Mean nearest-neighbour distance, lattice parameter c and net spin moment per atom in crystals of space group I4/mmm that contain fluorine, computed values

We ran PBE+U calculations in SIESTA for 7 crystals of space group I4/mmm that contain fluorine. The table shows the resulting mean nearest-neighbour distance, lattice parameter c and net spin moment per atom.

| crystal | mean nearest-neighbour distance (Å) | c (Å) | net moment per atom (μB) |
|---|---|---|---|
| Rb3MnF6 | 2.21 | 9.90 | 0.400 |
| NbCrF6 | 1.99 | 8.71 | 0.375 |
| Rb3CrF6 | 2.18 | 9.47 | 0.300 |
| Rb3RuF6 | 2.23 | 9.62 | 0.100 |
| K2MnF4 | 2.25 | 13.34 | 0.000 |
| K2CoF4 | 2.21 | 13.07 | 0.000 |
| K2NiF4 | 2.21 | 13.17 | 0.000 |

K2MnF4 has the largest mean nearest-neighbour distance in the table, with 2.25 Å. NbCrF6 has the smallest mean nearest-neighbour distance, with 1.99 Å. Crystals with a larger mean nearest-neighbour distance tend to have a larger lattice parameter c as well. Take Rb3RuF6 and K2CoF4. The mean nearest-neighbour distance of Rb3RuF6 is larger (2.23 Å vs. 2.21 Å), but its lattice parameter c is smaller (9.62 Å vs. 13.07 Å). This goes against the trend.